Calculated minimum direct gap and electron affinity of films that contain silicon

Listed below are 18 films that contain silicon. For each, the minimum direct gap and electron affinity were calculated with PBEsol, using the unnamed code.

```
crystal            crystal structure                              film  minimum direct gap (eV)  electron affinity (eV)
K2SiF6(110)                    Fm-3m                            11.4 Å                    6.968                     1.3
Sc2TiSiO7(010)                    Cm                            13.0 Å                    3.852                     2.5
Si3Ge(11-20)                     R3m                   3.9 Å, H-capped                    2.047                     3.0
Si2Ge3Sn(11-20)                 P3m1                   4.1 Å, H-capped                    1.983                     3.0
SiGe(0001)                      R-3m                   6.4 Å, H-capped                    1.412                     3.3
SrCu2SiS4(100)                 I-42m                             6.1 Å                    1.531                     3.4
CdAg2SiS4(100)                 I-42m                             5.5 Å                    2.402                     3.6
Si3As3N(0001)                 P6_3/m                             3.8 Å                    2.166                     3.7
Th5Si5Se4O16(110)                  –           13 Å, Se at the surface                    1.573                     3.9
Ag2SiTe3(010)                 Cmc2_1                             7.6 Å                    0.916                     4.2
Si7S2O12(0001)                     –            13 Å, S at the surface                    2.933                     4.2
SiGe2C(11-20)                   P3m1                             7.0 Å                    0.435                     4.3
Cu2SiS3(110)                  Cmc2_1                            10.9 Å                    1.365                     4.3
WSiO4(110)                    I4_1md                             8.7 Å                    0.344                     4.4
Si2GeC(100)                   Pmn2_1                            10.1 Å                    0.692                     4.6
Si2CN4(010)                   P2_1/m                             4.1 Å                    0.911                     4.8
Rb2SiI5Br(100)                  I4mm                            11.8 Å                    0.356                     5.2
Si3SnF(100)                        –  13 Å, H-capped, F at the surface                    0.680                     6.0
```

A larger electron affinity tends to go with a smaller minimum direct gap. The rule does not hold for every pair. Si7S2O12(0001) and SiGe(0001) go against this tendency. Si7S2O12(0001) has the larger electron affinity of the two (4.2 eV against 3.3 eV). Yet its minimum direct gap is larger (2.933 eV against 1.412 eV). The largest electron affinity in the table belongs to Si3SnF(100), at 6.0 eV. The smallest belongs to K2SiF6(110), at 1.3 eV.